**Calculated surface energy, mean nearest-neighbour distance and work function for films with (010) faces**

For 7 films with (010) faces, the surface energy, mean nearest-neighbour distance and work function below were calculated with LDA in VASP.

```json
[
  {"crystal": "MgZnO2(010)", "crystal structure": "Cmmm", "film": "3.9 Å", "surface energy (J/m²)": 3.537, "mean nearest-neighbour distance (Å)": 1.89, "work function (eV)": 4.9},
  {"crystal": "Li2TaNbN4(010)", "crystal structure": "C2/m", "film": "4.6 Å", "surface energy (J/m²)": 2.800, "mean nearest-neighbour distance (Å)": 2.01, "work function (eV)": 4.5},
  {"crystal": "TiCoNi2Si2(010)", "crystal structure": "Pmc2_1", "film": "20.5 Å", "surface energy (J/m²)": 2.645, "mean nearest-neighbour distance (Å)": 2.28, "work function (eV)": 4.3},
  {"crystal": "CoNiSiGe(010)", "crystal structure": "Pmc2_1", "film": "11.5 Å", "surface energy (J/m²)": 2.548, "mean nearest-neighbour distance (Å)": 2.24, "work function (eV)": 4.7},
  {"crystal": "NiGe(010)", "crystal structure": "Pnma", "film": "6.8 Å", "surface energy (J/m²)": 1.850, "mean nearest-neighbour distance (Å)": 2.30, "work function (eV)": 4.9},
  {"crystal": "LiMg2Sn(010)", "crystal structure": "Cm", "film": "9.7 Å", "surface energy (J/m²)": 0.669, "mean nearest-neighbour distance (Å)": 2.90, "work function (eV)": 3.4},
  {"crystal": "Na3Pb2(010)", "crystal structure": "Cmmm", "film": "5.3 Å", "surface energy (J/m²)": 0.391, "mean nearest-neighbour distance (Å)": 3.18, "work function (eV)": 3.2}
]
```

Averaged over the 3 crystals that contain nickel, the work function is 4.6 eV. The remaining crystals average 4.0 eV. The work function tends to be smaller where the mean nearest-neighbour distance is larger. NiGe(010) runs against this: its mean nearest-neighbour distance is larger than that of Li2TaNbN4(010) (2.30 Å against 2.01 Å), but its work function is larger (4.9 eV against 4.5 eV).